### Computed densities of states near the Fermi level of crystals of space group Pm

The table lists the densities of states near the Fermi level of 16 crystals of space group Pm, calculated with r2SCAN in VASP. These calculations use structures previously relaxed with LDA. The mean atomic mass column reflects the formula of each crystal, not a computed value.

```json
[
  {"crystal": "ZrHfTa2Si4", "DOS within 0.2 eV of the Fermi level (states/eV per atom)": 0.36, "mean atomic mass (u)": 92.99},
  {"crystal": "Ni4AgAuSn4", "DOS within 0.2 eV of the Fermi level (states/eV per atom)": 0.32, "mean atomic mass (u)": 101.45},
  {"crystal": "Zr5Nb3", "DOS within 0.2 eV of the Fermi level (states/eV per atom)": 1.16, "mean atomic mass (u)": 91.85},
  {"crystal": "PdIr3Si3Ge", "DOS within 0.2 eV of the Fermi level (states/eV per atom)": 0.22, "mean atomic mass (u)": 105.00},
  {"crystal": "Mn3Re3Sn2", "DOS within 0.2 eV of the Fermi level (states/eV per atom)": 0.63, "mean atomic mass (u)": 120.11},
  {"crystal": "Cu3Ag2PdSn2", "DOS within 0.2 eV of the Fermi level (states/eV per atom)": 0.27, "mean atomic mass (u)": 93.78},
  {"crystal": "Cu4AgAuSn4", "DOS within 0.2 eV of the Fermi level (states/eV per atom)": 0.33, "mean atomic mass (u)": 103.39},
  {"crystal": "In2Cu3Ag3", "DOS within 0.2 eV of the Fermi level (states/eV per atom)": 0.28, "mean atomic mass (u)": 92.99},
  {"crystal": "PdPt3Si3Ge", "DOS within 0.2 eV of the Fermi level (states/eV per atom)": 0.22, "mean atomic mass (u)": 106.07},
  {"crystal": "Hf5Nb3", "DOS within 0.2 eV of the Fermi level (states/eV per atom)": 1.01, "mean atomic mass (u)": 146.40},
  {"crystal": "CdCoSb2S2", "DOS within 0.2 eV of the Fermi level (states/eV per atom)": 0.17, "mean atomic mass (u)": 79.83},
  {"crystal": "AgAuPd4Sn4", "DOS within 0.2 eV of the Fermi level (states/eV per atom)": 0.30, "mean atomic mass (u)": 120.54},
  {"crystal": "Al2Ni4BiSb", "DOS within 0.2 eV of the Fermi level (states/eV per atom)": 0.37, "mean atomic mass (u)": 77.43},
  {"crystal": "Cu3Ag3Sn2", "DOS within 0.2 eV of the Fermi level (states/eV per atom)": 0.24, "mean atomic mass (u)": 93.96},
  {"crystal": "Ti5Nb3", "DOS within 0.2 eV of the Fermi level (states/eV per atom)": 1.05, "mean atomic mass (u)": 64.76},
  {"crystal": "NiCu3Ag2Sn2", "DOS within 0.2 eV of the Fermi level (states/eV per atom)": 0.33, "mean atomic mass (u)": 87.81}
]
```

The table shows no clear relation between the mean atomic mass and the density of states near the Fermi level. Zr5Nb3 tops the table in density of states near the Fermi level with 1.16 states/eV per atom. CdCoSb2S2 sits at the bottom with 0.17 states/eV per atom.